Below are effective hole mass and minimum direct gap of 11 crystals that contain silver. All values were calculated with PBEsol in VASP 6.6.1. The crystal structures were relaxed beforehand with PBE.

| crystal | structure | hole mass (mₑ) | minimum direct gap (eV) |
|---|---|---|---|
| Li7AgO4 | R-3m | 2.078 | 2.565 |
| TaAg2AsO6 | R-3 | 1.842 | 1.354 |
| Sr2GaAgO4 | P4/mmm | 1.261 | 1.605 |
| Ag2SiO3 | Cmcm | 1.135 | 0.966 |
| RbAg3O2 | P-3m1 | 0.752 | 1.378 |
| KAg3O2 | P-3m1 | 0.750 | 1.367 |
| CsAg3O2 | P-3m1 | 0.747 | 1.452 |
| Ag3I2Br | P-6m2 | 0.687 | 0.699 |
| Li4AgBr5 | I4/mmm | 0.508 | 3.176 |
| Cs2AgAsCl6 | Fm-3m | 0.440 | 2.250 |
| Li4CuAgSb2 | R3m | 0.101 | 0.376 |

No clear trend links the effective hole mass to the minimum direct gap in these crystals.